Crystals of two elements, elastic constant C12 and transverse speed of sound

Calculated elastic constant C12 and transverse speed of sound for 11 crystals of two elements (PBE, Quantum ESPRESSO). The column of mean atomic mass was worked out from the formulae, not calculated.

```
crystal    structure  C12 (GPa)  mean atomic mass (u)  transverse speed of sound (km/s)
LaTl3     Cu3Au type      34.69                   188                             1.365
AgAu          P4/mmm      80.89                   152                             1.396
InAs     zinc blende      37.80                    95                             2.180
CaPd2    cubic Laves      76.53                    84                             2.293
SrSe       rock salt      15.34                    83                             2.474
InP             R-3m      31.61                    73                             2.565
ZnF2          rutile      82.99                    34                             2.673
PtAs2           Pa-3      60.98                   115                             2.852
NbH2        fluorite     131.95                    32                             3.497
Li3N          P6/mmm      31.34                     9                             5.109
VB         rock salt      75.74                    31                             5.226
```

Between the elastic constant C12 and the transverse speed of sound there is no clear connection in this set.